For 10 crystals that contain sulfur we calculated the densities of states near the Fermi level with LAK, using VASP, and collected the results in the table below. The structures used here are not relaxed with the same method. They were relaxed earlier with PBE+D3(BJ). The column with the mean atomic mass was not calculated. It is simply worked out from the chemical formula.

| crystal | structure | DOS within 0.2 eV of the Fermi level (states/eV per atom) | mean atomic mass (u) |
|---|---|---|---|
| TaPtS4 | P2/m | 0.56 | 84 |
| TaFeS4 | P-6m2 | 0.53 | 61 |
| TaReSe2S2 | P-6m2 | 0.49 | 98 |
| ReWSe2S2 | R3m | 0.48 | 99 |
| HfMoS4 | Pm | 0.47 | 67 |
| Re2TeSeS2 | P3m1 | 0.46 | 107 |
| ReWTe2S2 | P3m1 | 0.41 | 115 |
| TaSnS4 | P-6m2 | 0.40 | 71 |
| TaMoS4 | P-6m2 | 0.37 | 68 |
| ZrTiSe2S2 | P-3m1 | 0.07 | 60 |

Sorting by density of states near the Fermi level does not put the crystals in any recognisable order of mean atomic mass. TaPtS4 has the highest density of states near the Fermi level in the table, at 0.56 states/eV per atom. The lowest density of states near the Fermi level belongs to ZrTiSe2S2, at 0.07 states/eV per atom.

Keep in mind that these calculations say nothing about whether each crystal can be made. Some have never been made and exist only on paper.